# Calculated band gaps for crystals that contain sulfur

Below are calculated band gaps for 18 crystals that contain sulfur. Method: WC, program: FLEUR. Structures: relaxed earlier with PBEsol, then used as they were. No calculation is behind the mean atomic mass. It is read off the formula.

```
crystal	structure	band gap (eV)	mean atomic mass (u)
Pb6TeSe2S3	P2/m	0.00	135
Sn4Te2SeS	P2/m	0.00	105
HgSnS2	P4/mmm	0.00	96
Sn2SeS	P2_1/m	0.51	87
Cd3SeS2	I4/mmm	0.00	80
HfSiS	P4/nmm	0.00	80
GeSnS2	P4/mmm	0.00	64
TiPbSO2	P4mm	0.87	64
La2TiFeS6	Fm-3m	0.00	57
VCuSeS	Pmm2	0.00	56
BeCd2S3	P3m1	1.47	55
MnS	R-3m	0.37	43
Mg2SeS	R-3m	1.97	40
Na3SbS4	I-43m	1.82	40
NaCuS	P4/nmm	0.34	40
Na4SeS	P4/mmm	2.18	34
LiS	P6_3/mmc	0.94	20
Li2S	antifluorite	3.20	15
```

On the whole, mean atomic mass goes down as band gap goes up: where the band gap is larger, the mean atomic mass tends to be lower. Sn2SeS and VCuSeS go against this. Sn2SeS has the larger band gap of the two (0.51 eV against 0.00 eV), yet its mean atomic mass is higher: 87 u against 56 u. As usual with WC, the calculated band gaps tend to come out smaller than measured values.